### Computed band gaps for crystals of space group R-3m that contain bismuth

The table lists the band gaps of 7 crystals of space group R-3m that contain bismuth, calculated with SCAN in VASP 6.6.1. The geometries used here came from an earlier relaxation with PBE. Unlike the other columns, the mean atomic mass was fixed by the formula alone.

| crystal | mean atomic mass (u) | band gap (eV) |
|---|---|---|
| AgBiSe2 | 118.70 | 0.319 |
| LiBiO2 | 61.98 | 1.406 |
| SrAg4Bi2 | 133.87 | 0.000 |
| TaBiS2 | 113.51 | 0.000 |
| KBiO2 | 70.02 | 1.049 |
| AgBiS2 | 95.24 | 0.621 |
| CuBiO2 | 76.13 | 0.000 |

On the whole, the mean atomic mass fell as the band gap rose, though not in every case. A counterexample was AgBiSe2 compared with CuBiO2. Its band gap of 0.319 eV exceeded the 0.000 eV of CuBiO2, but its mean atomic mass of 118.70 u was higher than the 76.13 u of CuBiO2. The mean band gap was 0.818 eV for the 3 crystals that contain oxygen, against 0.235 eV for the rest.